For 10 crystals that contain manganese, the degree of spin polarisation near the Fermi level and density of states near the Fermi level were calculated with optB88-vdW in VASP, and the results are collected below. The crystal structures had been relaxed beforehand with a different method, PBEsol.

| crystal | structure | degree of spin polarisation (%) | DOS within 0.2 eV of the Fermi level (states/eV per atom) |
|---|---|---|---|
| HfMnSi2Pb2 | C2/m | 29.3 | 0.636 |
| MnAlGe | P4/nmm | 53.7 | 0.547 |
| ScMnCo | Imma | 8.5 | 0.930 |
| TiMnSi2Pb2 | C2/m | 25.3 | 0.712 |
| MnCo3Si3Pb | R3 | 54.6 | 0.577 |
| MnSi | P2_13 | 39.7 | 0.681 |
| BaNbMnAs2 | I-4m2 | 27.0 | 0.493 |
| BaNbMnSb2 | I-4m2 | 30.2 | 0.555 |
| MnBe2Co | Heusler | 23.3 | 0.399 |
| Mn2SiGe | P2_1 | 46.1 | 0.679 |

Among these crystals, MnBe2Co has the lowest density of states near the Fermi level, 0.399 states/eV per atom, and ScMnCo the highest, 0.930 states/eV per atom. Sorting the crystals by degree of spin polarisation near the Fermi level leaves their density of states near the Fermi level without any recognisable pattern.